### Net spin moments per atom of crystals that contain tantalum

Table of net spin moments per atom for 11 crystals that contain tantalum. The calculations were done in VASP 6.6.1 with TPSS. The structures used here were relaxed with PBE first. The column for mean atomic mass is just taken from the formula, no calculation involved.

| crystal | mean atomic mass (u) | net moment per atom (μB) |
|---|---|---|
| TiTaNbCo9 (Amm2) | 71.0 | 0.49 |
| TaNb2Co8Mo (P-4m2) | 77.8 | 0.33 |
| Ta3AlCo8 (R3m) | 86.8 | 0.31 |
| TaVGe2 (R-3m) | 94.3 | 0.28 |
| TaCo6Mo (P4/mmm) | 78.8 | 0.25 |
| TaVSe5 (I4mm) | 89.5 | 0.14 |
| TaVTe5Se3 (P1) | 110.7 | 0.08 |
| TaVTeSe7 (P1) | 91.2 | 0.07 |
| TaVTe8 (P422) | 125.3 | 0.07 |
| TaVTe4Se4 (P2) | 105.8 | 0.07 |
| TaVSe8 (P422) | 86.4 | 0.07 |

Splitting the table: the 7 crystals that contain vanadium average 0.11 μB in net spin moment per atom, the rest 0.34 μB. In most cases the crystal with the larger net spin moment per atom has the lower mean atomic mass. TaVGe2 and TaVSe8 don't fit this. The net spin moment per atom of TaVGe2 is larger (0.28 μB vs. 0.07 μB), but its mean atomic mass of 94.3 u is higher than the 86.4 u of TaVSe8. TaVTe5Se3 also goes against the trend when compared with TaVTeSe7. It has the larger net spin moment per atom, 0.08 μB to 0.07 μB, and still its mean atomic mass of 110.7 u is higher than the 91.2 u found for TaVTeSe7.